Debye temperature, Young's modulus and mean nearest-neighbour distance of crystals of space group P4/mmm

Each row is one of 13 crystals of space group P4/mmm. The columns give the Debye temperature, Young's modulus and mean nearest-neighbour distance. These were calculated in the unnamed plane-wave code with PBEsol.

```
crystal    elastic Debye temperature (K)  Young's modulus (GPa)  mean nearest-neighbour distance (Å)
TaCo2Cu                            445.8                    306                                 2.52
HfTaNb2C4                          658.7                    534                                 2.24
YScCu2                             325.9                    103                                 2.88
TaAl2Ru3                           469.6                    316                                 2.62
TaRu                               305.8                    214                                 2.73
ZrHfTi2N4                          703.4                    447                                 2.18
TaNbMo2                            362.8                    240                                 2.77
Al5RuW2                            407.3                    201                                 2.68
BaSrAsCl                           232.0                     54                                 3.16
Ti3NbN4                            842.1                    463                                 2.09
TaNb4Mo5                           385.1                    239                                 2.77
TiVB2                              763.5                    308                                 2.18
HfCrCN                             611.5                    412                                 2.17
```

- The mean nearest-neighbour distance is largest for BaSrAsCl (3.16 Å) and smallest for Ti3NbN4 (2.09 Å).
- Crystals with a larger mean nearest-neighbour distance mostly have a lower Debye temperature.
- The tendency does not hold for ZrHfTi2N4 and HfCrCN. The mean nearest-neighbour distance of ZrHfTi2N4 is larger (2.18 Å, against 2.17 Å for HfCrCN). Its Debye temperature is higher (703.4 K, against 611.5 K).